Table entries give the density and volume per atom for 9 crystals that contain tin. These values come from MACE-MPA-0 calculations carried out in MACE. Unlike the other columns, the mean atomic mass comes from the formula alone.

| crystal | structure | density (g/cm³) | mean atomic mass (u) | volume per atom (Å³) |
|---|---|---|---|---|
| LaAu2Sn | Heusler | 11.26 | 162.89 | 24.03 |
| Pd3Sn | Fm-3m | 10.98 | 109.49 | 16.55 |
| HoFe2Sn2 | I4/mmm | 8.66 | 102.81 | 19.72 |
| HfSnPb2O6 | R3m | 9.27 | 80.76 | 14.47 |
| Ni5PdSn2 | Pmm2 | 9.78 | 79.66 | 13.53 |
| ZrSnPb2O6 | I4mm | 8.14 | 72.03 | 14.69 |
| Sr2HfSnO6 | Fm-3m | 6.77 | 56.84 | 13.95 |
| Mg2Cu4SiSn | P-6m2 | 6.01 | 56.20 | 15.52 |
| Mg3Sn2O7 | Cmc2_1 | 5.09 | 35.19 | 11.47 |

- The density ranges from 5.09 g/cm³ for Mg3Sn2O7 to 11.26 g/cm³ for LaAu2Sn.
- In general, the density rises with the mean atomic mass, though not in every case.
- HoFe2Sn2 and Ni5PdSn2 run against this tendency. HoFe2Sn2 has the higher mean atomic mass (102.81 u against 79.66 u), yet its density is lower (8.66 g/cm³ against 9.78 g/cm³).
- HoFe2Sn2 has the heavier atoms and yet the lower density. This follows from the volume per atom, which is 19.72 Å³ for HoFe2Sn2 against 13.53 Å³ for Ni5PdSn2. Density equals mean atomic mass divided by volume per atom. The extra volume of HoFe2Sn2 more than offsets its heavier atoms.
- Among the 4 entries that contain oxygen, the mean density is 7.32 g/cm³. Among the other entries, it is 9.34 g/cm³.

Whether each of these crystals can actually be made is not shown by such calculations. Some are known only on paper.